# Calculated band gap and density of crystals of space group P-1

The table lists the band gap and density of 7 crystals of space group P-1, calculated with r2SCAN in the unnamed code.

| crystal | band gap (eV) | density (g/cm³) |
|---|---|---|
| RbKAs2F12 | 6.6 | 3.609 |
| Li4SeSO8 | 5.3 | 2.590 |
| ZrSiGeSnO8 | 3.2 | 5.862 |
| Si4GeSn | 0.7 | 3.710 |
| Al3GaAs2P2 | 0.7 | 3.382 |
| ZrHfSi4 | 0.0 | 6.421 |
| ZrHfTi2Si4 | 0.0 | 6.162 |

ZrHfSi4 has the highest density (6.421 g/cm³) and Li4SeSO8 the lowest density (2.590 g/cm³). In most cases, the higher the density, the smaller the band gap. Compared with Al3GaAs2P2, ZrSiGeSnO8 has a higher density (5.862 g/cm³ versus 3.382 g/cm³) and yet a larger band gap (3.2 eV versus 0.7 eV). Averaged over the 3 crystals that contain zirconium, the density is 6.148 g/cm³, against 3.323 g/cm³ for the rest.